The table below lists the defect formation energy and density of states near the Fermi level of 7 tellurium vacancies, calculated with PBEsol in VASP.

| crystal | crystal structure | defect | defect formation energy (eV) | DOS within 0.4 eV of the Fermi level (states/eV per atom) |
|---|---|---|---|---|
| Ti5Te4 | I4/m | Te vacancy, cell of 26 atoms | 2.15 | 0.94 |
| Nb5Te4 | I4/m | Te vacancy, cell of 26 atoms | 3.27 | 0.68 |
| Ga2FeTe4 | P-42m | Te vacancy, cell of 27 atoms | 2.25 | 0.55 |
| ZrTiPTe2 | – | Te vacancy (next to 3 Ti), sheet, cell of 34 atoms | 1.78 | 0.48 |
| BaPd2TeC | P4mm | Te vacancy, cell of 29 atoms | 0.93 | 0.45 |
| Ga2GeTe4 | – | Te vacancy (next to 6 Ga), sheet, cell of 27 atoms | 0.91 | 0.29 |
| HfPtTe2Se2 | – | Te vacancy (next to 1 Hf and 2 Pt), sheet, cell of 35 atoms | 1.34 | 0.23 |

As a rule, where the defect formation energy was higher, the density of states near the Fermi level was higher too. The trend did not hold for the Te vacancy in Nb5Te4 compared with the Te vacancy in Ti5Te4. Although the Te vacancy in Nb5Te4 had the higher defect formation energy (3.27 eV versus 2.15 eV), its density of states near the Fermi level (0.68 states/eV per atom) was lower than that of the Te vacancy in Ti5Te4 (0.94 states/eV per atom). The defect formation energy was highest for the Te vacancy in Nb5Te4 (3.27 eV) and lowest for the Te vacancy in Ga2GeTe4 (0.91 eV).